**Mean nearest-neighbour distance, band gap and surface energy of films that contain sulfur**

For 9 films that contain sulfur we calculated mean nearest-neighbour distance, band gap and surface energy with PBEsol, using the unnamed code, and collected the results in the table.

```
crystal,crystal structure,film,mean nearest-neighbour distance (Å),band gap (eV),surface energy (J/m²)
PdS2(010),Pbca,11.2 Å,2.15,0.00,0.7
BaSrZn2S2O2(010),Amm2,9.6 Å,2.19,1.97,0.8
Zn2CdHg3Se3S3(10-10),P31m,18.5 Å,2.42,0.68,0.3
TaAgS3(110),Cmcm,13.0 Å,2.44,0.00,0.9
Mg2CdSeS2(100),Cmc2_1,12.3 Å,2.44,2.52,0.6
Cd4PbS5(010),C2/m,3.9 Å,2.48,1.79,0.4
TaTeS(001),I-4m2,5.2 Å,2.51,0.00,0.5
PbSnS2(10-10),R-3m,4.8 Å,2.61,0.89,0.3
GdS(110),rock salt,7.8 Å,2.71,0.00,1.2
```

The largest mean nearest-neighbour distance in the table belongs to GdS(110), at 2.71 Å. At the other end is PdS2(010), with 2.15 Å. We see no clear relation between the mean nearest-neighbour distance and the band gap here. Zn2CdHg3Se3S3(10-10) and Mg2CdSeS2(100) have nearly the same mean nearest-neighbour distance (2.42 Å and 2.44 Å) but clearly different band gaps: 0.68 eV and 2.52 eV.